This memo reports the maximum atomic spin moment and ionisation energy of 6 single layers. All values were calculated with HSE03 using VASP. The geometries were taken from an earlier relaxation with PBE.

| crystal | max. spin moment of an atom (μB) | ionisation energy (eV) |
|---|---|---|
| FeCl3 | 4.091 | 8.56 |
| CrCoS2Br2 | 3.059 | 6.63 |
| CrCl3 | 2.982 | 8.50 |
| CrSBr | 3.118 | 6.87 |
| Cr3CoS4Br4 | 3.111 | 6.77 |
| ScFeCl6 | 4.098 | 8.75 |

As a rule, though not without exceptions, the crystals with the larger maximum atomic spin moment are also those with the higher ionisation energy. One exception is Cr3CoS4Br4, compared with CrCl3. Although the maximum atomic spin moment of Cr3CoS4Br4 is larger (3.111 μB against 2.982 μB), its ionisation energy (6.77 eV) is lower than that of CrCl3 (8.50 eV). The 3 crystals that contain sulfur have a mean maximum atomic spin moment of 3.096 μB, compared with 3.724 μB for the remaining crystals.